With LDA in VASP 6.6.1, the volume per atom, formation energy and density were calculated for 17 crystals that contain nitrogen. The table collects the results. Unlike the other columns, the mean atomic mass was not calculated but taken from the formula.

| crystal | mean atomic mass (u) | volume per atom (Å³) | formation energy (eV/atom) | density (g/cm³) |
|---|---|---|---|---|
| NbW2C2N (P3m1) | 83.10 | 10.333 | −0.6078 | 13.4 |
| Ta2Nb4C3N3 (P3m1) | 67.63 | 10.681 | −0.9980 | 10.5 |
| Zr3Si3N8 (P-6) | 33.57 | 13.267 | −1.3957 | 4.2 |
| HfTaAlN3 (P3m1) | 71.41 | 10.004 | −1.6238 | 11.9 |
| Y2Sc4InN7 (Cm) | 40.75 | 12.007 | −1.8767 | 5.6 |
| Sc2AlN3 (C2/m) | 26.49 | 10.069 | −2.0013 | 4.4 |
| YSc4N5 (R-3m) | 33.88 | 11.510 | −2.2419 | 4.9 |
| Hf4CN3 (Pm-3m) | 96.00 | 11.334 | −1.9623 | 14.1 |
| ScAlGaN3 (Imm2) | 30.61 | 9.496 | −1.3599 | 5.4 |
| ZrSiN2O (Cm) | 32.66 | 13.959 | −2.0335 | 3.9 |
| Ta2N (R-3m) | 125.30 | 12.974 | −1.0002 | 16.0 |
| NbMoN2 (P6_3/mmc) | 54.22 | 10.036 | −1.1634 | 9.0 |
| ZnSnN2 (Ima2) | 53.03 | 16.384 | 0.2177 | 5.4 |
| Ti2Nb2C3N (I4/mmm) | 41.45 | 10.210 | −1.0946 | 6.7 |
| ZrSiN2O (Cc) | 32.66 | 15.098 | −2.0969 | 3.6 |
| Ti4ZnSnN2 (P-6m2) | 50.45 | 13.061 | −1.3181 | 6.4 |
| In5AsN4 (R3m) | 70.50 | 17.100 | −0.0688 | 6.8 |

The highest density in the table belongs to Ta2N, at 16.0 g/cm³, and the lowest to ZrSiN2O (Cc), at 3.6 g/cm³. As a tendency, density and mean atomic mass rise together. Entries with a higher density generally show a higher mean atomic mass. Not every pair follows this. ScAlGaN3 has a higher density than Zr3Si3N8, 5.4 g/cm³ against 4.2 g/cm³, yet its mean atomic mass is lower: 30.61 u against 33.57 u. Because density is mean atomic mass over volume per atom, Zr3Si3N8 can be less dense than ScAlGaN3 while having the heavier atoms. Each atom of Zr3Si3N8 occupies 13.267 Å³, whereas in ScAlGaN3 it occupies 9.496 Å³. Averaged over the 3 crystals that contain tantalum, the density is 12.8 g/cm³, against 6.7 g/cm³ for the rest.